For 7 crystals of space group I4/mmm that contain selenium, the table gives the band gap and lattice parameter a. These are calculated values, obtained with optB88-vdW in SIESTA.

| crystal | band gap (eV) | a (Å) |
|---|---|---|
| Li6SeS2 | 3.4 | 4.13 |
| K6SeS2 | 2.2 | 5.28 |
| Ca5Se4O | 1.9 | 4.11 |
| Bi2SeO2 | 0.3 | 3.96 |
| ZnSn2Se3 | 0.0 | 4.24 |
| Cd3Se2S | 0.0 | 3.99 |
| ZnPb2Se3 | 0.0 | 4.31 |

We find no clear connection between the band gap and the lattice parameter a of these crystals.